The table lists transverse speed of sound and Grüneisen parameter for 9 crystals of space group Pnma. All values were calculated with r2SCAN in VASP 6.6.1.

| crystal | transverse speed of sound (km/s) | Grüneisen parameter at 300 K |
|---|---|---|
| TlAgS | 1.2 | 1.08 |
| BaH2 | 2.1 | 1.00 |
| NbPtSi | 2.8 | 2.19 |
| Mg2Ge | 2.9 | 1.73 |
| HfWSi | 3.0 | 1.62 |
| HfRuSi | 3.0 | 1.57 |
| ZrNiSi | 4.0 | 1.69 |
| MoP | 4.1 | 1.70 |
| CaH2 | 4.2 | 1.23 |

Knowing the Grüneisen parameter of a crystal here says little about its transverse speed of sound. For the transverse speed of sound, TlAgS marks the low end of the table and CaH2 the high end.